### Calculated band gap, elastic constant C12 and c-axis lattice thermal conductivity at 300 K for crystals of space group R-3m

Below are the band gap, elastic constant C12 and c-axis lattice thermal conductivity at 300 K of 9 crystals of space group R-3m, each calculated with PBEsol using Quantum ESPRESSO.

| crystal | band gap (eV) | C12 (GPa) | c-axis lattice thermal conductivity at 300 K (W/(m K)) |
|---|---|---|---|
| RbLaSe2 | 2.154 | 20.5 | 1.5 |
| Ca2PBr | 1.419 | 23.2 | 1.5 |
| RbYS2 | 2.154 | 24.9 | 3.0 |
| Li4NCl | 1.716 | 25.8 | 2.6 |
| MgPbSe2 | 0.646 | 36.6 | 1.9 |
| GeC | 0.419 | 70.2 | 114.3 |
| RbTlO2 | 0.939 | 78.4 | 2.9 |
| LaOF | 4.260 | 88.3 | 4.7 |
| CuRhO2 | 0.644 | 114.7 | 59.8 |

For elastic constant C12, the range runs from 20.5 GPa for RbLaSe2 up to 114.7 GPa for CuRhO2. On the whole, the c-axis lattice thermal conductivity at 300 K follows the elastic constant C12: a higher elastic constant C12 mostly comes with a higher c-axis lattice thermal conductivity at 300 K. Compare MgPbSe2 with RbYS2: MgPbSe2 has the higher elastic constant C12 (36.6 GPa versus 24.9 GPa), but a c-axis lattice thermal conductivity at 300 K (1.9 W/(m K)) that is lower than that of RbYS2 (3.0 W/(m K)). A second exception: LaOF has the higher elastic constant C12 (88.3 GPa against 70.2 GPa for GeC), yet its c-axis lattice thermal conductivity at 300 K is lower (4.7 W/(m K) against 114.3 W/(m K)).